# Table of maximum atomic spin moment and formation energy for crystals that contain antimony

Using Quantum ESPRESSO 7.5 with PBEsol, we calculated the maximum atomic spin moment and formation energy of 7 crystals that contain antimony. The table summarises these values. The mean atomic mass follows from the formula and does not depend on the calculations.

```
crystal     structure  mean atomic mass (u)  max. spin moment of an atom (μB)  formation energy (eV/atom)
Mn2Cu2SbAs       P4mm                 72.27                             3.437                      0.1115
MnNi2Sb         Pm-3m                 73.52                             3.404                      0.0240
VGaSb          P3_112                 80.81                             0.365                     -0.0847
BaFe4Sb12        Im-3                107.17                             0.524                     -0.2303
LaFe4Sb12        Im-3                107.26                             0.259                     -0.2681
MnPtSb          I-4m2                123.93                             3.883                     -0.2390
MnPt2Sb       Heusler                141.71                             3.884                     -0.1569
```

Mn2Cu2SbAs has the highest formation energy of the table, 0.1115 eV/atom. At the other end is LaFe4Sb12, with -0.2681 eV/atom. There is a general tendency for the mean atomic mass to be lower in crystals whose formation energy is higher. Not every pair follows this. Although MnPt2Sb has a higher formation energy than LaFe4Sb12 (-0.1569 eV/atom against -0.2681 eV/atom), its mean atomic mass is higher (141.71 u against 107.26 u). The 4 crystals that contain manganese have a mean formation energy of -0.0651 eV/atom, while the others have a mean of -0.1944 eV/atom.